We calculated volume per atom and bulk modulus for 7 crystals of space group I-4m2 that contain tin. The method was GFN1-xTB and the program was tblite. The results are collected in the table below.

| crystal | volume per atom (Å³) | bulk modulus (GPa) |
|---|---|---|
| Si4SnC5 | 11.658 | 196.2 |
| Si9Sn | 22.823 | 82.0 |
| Si5Sn | 23.395 | 81.0 |
| Si4GeSn | 23.780 | 78.5 |
| Si2Ge3Sn | 24.536 | 73.2 |
| Si2Sn | 25.142 | 74.5 |
| Ge4Sn | 25.806 | 67.6 |

Compare the columns for volume per atom and bulk modulus. Where the volume per atom is larger, the bulk modulus is mostly lower. The tendency does not hold everywhere. Take Si2Sn and Si2Ge3Sn. The volume per atom of Si2Sn is 25.142 Å³ and that of Si2Ge3Sn is 24.536 Å³, so Si2Sn has the larger volume per atom. Even so, the bulk modulus of Si2Sn is higher than that of Si2Ge3Sn, 74.5 GPa compared with 73.2 GPa. For the bulk modulus, the two ends of the range are Si4SnC5 and Ge4Sn. Si4SnC5 sits at the top with 196.2 GPa, and Ge4Sn sits at the bottom with 67.6 GPa.